Comparison of elastic constant C13, band gap and elastic constant C11 across crystals that contain nitrogen

The table below lists the elastic constant C13, band gap and elastic constant C11 of 20 crystals that contain nitrogen, as calculated with rev-vdW-DF2 in CP2K 2026.2.

<table>
<tr><th>crystal</th><th>structure</th><th>C13 (GPa)</th><th>band gap (eV)</th><th>C11 (GPa)</th></tr>
<tr><td>NbN</td><td>I4_1md</td><td>147</td><td>0.26</td><td>690.08</td></tr>
<tr><td>HfNbCN</td><td>P4/mmm</td><td>121</td><td>0.00</td><td>551.34</td></tr>
<tr><td>TiNbCN</td><td>P4/mmm</td><td>135</td><td>0.00</td><td>540.90</td></tr>
<tr><td>HfTiN2</td><td>P4/mmm</td><td>112</td><td>0.00</td><td>504.78</td></tr>
<tr><td>TiNbN2</td><td>P4/mmm</td><td>129</td><td>0.00</td><td>501.03</td></tr>
<tr><td>ZrNbCN</td><td>P4/mmm</td><td>100</td><td>0.00</td><td>465.76</td></tr>
<tr><td>TiMoN2</td><td>P4/mmm</td><td>153</td><td>0.00</td><td>454.63</td></tr>
<tr><td>TaNbN</td><td>P4/nmm</td><td>184</td><td>0.00</td><td>441.95</td></tr>
<tr><td>Sc2AlN3</td><td>P-3m1</td><td>88</td><td>0.38</td><td>434.86</td></tr>
<tr><td>ScGaN2</td><td>R-3m</td><td>93</td><td>1.50</td><td>406.19</td></tr>
<tr><td>WN</td><td>wurtzite</td><td>242</td><td>0.00</td><td>367.42</td></tr>
<tr><td>YAlN2</td><td>R-3m</td><td>87</td><td>0.67</td><td>327.63</td></tr>
<tr><td>YGaN2</td><td>R-3m</td><td>90</td><td>1.62</td><td>299.90</td></tr>
<tr><td>GaInN2</td><td>R-3m</td><td>84</td><td>0.25</td><td>223.30</td></tr>
<tr><td>ScInN2</td><td>P3m1</td><td>98</td><td>1.35</td><td>213.85</td></tr>
<tr><td>InN</td><td>wurtzite</td><td>78</td><td>0.00</td><td>197.44</td></tr>
<tr><td>YAl2InN4</td><td>P-42m</td><td>123</td><td>1.22</td><td>188.38</td></tr>
<tr><td>ScNbBr2N2</td><td>P-6m2</td><td>21</td><td>0.00</td><td>184.10</td></tr>
<tr><td>InBSbN</td><td>P3m1</td><td>29</td><td>0.00</td><td>155.29</td></tr>
<tr><td>LiCSN</td><td>R3m</td><td>12</td><td>4.21</td><td>18.22</td></tr>
</table>

Of the crystals listed, NbN has the highest elastic constant C11 (690.08 GPa), while LiCSN has the lowest elastic constant C11 (18.22 GPa). A tendency can be seen in the table: where the elastic constant C13 is higher, the elastic constant C11 is usually higher too. Exceptions do occur. For WN, an elastic constant C13 of 242 GPa is found together with an elastic constant C11 of 367.42 GPa, and for HfNbCN, an elastic constant C13 of 121 GPa together with an elastic constant C11 of 551.34 GPa. Thus WN has the higher elastic constant C13, but its elastic constant C11 is lower.